The band gap, mean nearest-neighbour distance and formation energy of crystals that contain lithium

Calculations with PBEsol in Quantum ESPRESSO 7.5 supplied the band gap, mean nearest-neighbour distance and formation energy for the 9 crystals that contain lithium listed here. The column for mean atomic mass stands apart from the others, since it is obtained from the formula alone.

```
crystal        structure  mean atomic mass (u)  band gap (eV)  mean nearest-neighbour distance (Å)  formation energy (eV/atom)
Li6AsN             P-6m2                 16.32           0.26                                 2.19                       −0.44
Li4NiPdAs4          C2/m                 49.26           0.00                                 2.52                       −0.47
LiAu           CsCl type                101.95           0.00                                 2.65                       −0.50
Li2ZnGeTe2Se2         P1                 70.63           1.27                                 2.48                       −0.60
LiAu2F4           spinel                 68.12           0.00                                 2.02                       −1.03
LiMoO2              R-3m                 33.72           0.00                                 2.06                       −1.95
NaLiMgGeO4            Cm                 23.86           3.09                                 1.99                       −2.10
Li3AlGaInO6           Cm                 27.36           3.39                                 2.00                       −2.19
Li2TiO3             C2/c                 18.29           2.48                                 1.98                       −2.73
```

The mean nearest-neighbour distance ranges from 1.98 Å for Li2TiO3 to 2.65 Å for LiAu. As a rule, though not without exceptions, the mean nearest-neighbour distance rises with the formation energy. The trend fails for Li6AsN against LiAu: Li6AsN leads in formation energy (−0.44 eV/atom against −0.50 eV/atom), but its mean nearest-neighbour distance is smaller (2.19 Å against 2.65 Å).